The values below are calculated with PBEsol in the unnamed plane-wave code and cover the bulk modulus and shear modulus of 9 crystals that contain titanium.

```
crystal	structure	bulk modulus (GPa)	shear modulus (GPa)
TiAgPt2	P-6m2	184	54.14
Ti2IrSi2	P4/mbm	195	124.95
TiVCN	P4mm	303	202.86
Ti4CN3	P4/mmm	293	208.10
Ti2NbVN4	Cmmm	317	185.26
TiAgRu2	I-4m2	226	91.55
Ti2CoNi2Si4	P3m1	174	72.44
Ti2Al2NiCu2Pt	P-4m2	172	54.63
HfTiGe2O8	I-4	223	79.00
```

The shear modulus and the bulk modulus follow a common tendency, with a higher shear modulus generally going with a higher bulk modulus. Ti4CN3 departs from this trend: its shear modulus is higher than that of Ti2NbVN4 (208.10 GPa against 185.26 GPa), yet its bulk modulus is lower (293 GPa against 317 GPa).

Of all crystals listed, Ti2NbVN4 shows the highest bulk modulus, at 317 GPa, while Ti2Al2NiCu2Pt shows the lowest, at 172 GPa. Separating the 3 crystals that contain nitrogen from the rest gives mean values of bulk modulus of 304 GPa and 196 GPa, respectively.

Whether each of these crystals can actually be made lies outside what these calculations show, and some exist only on paper.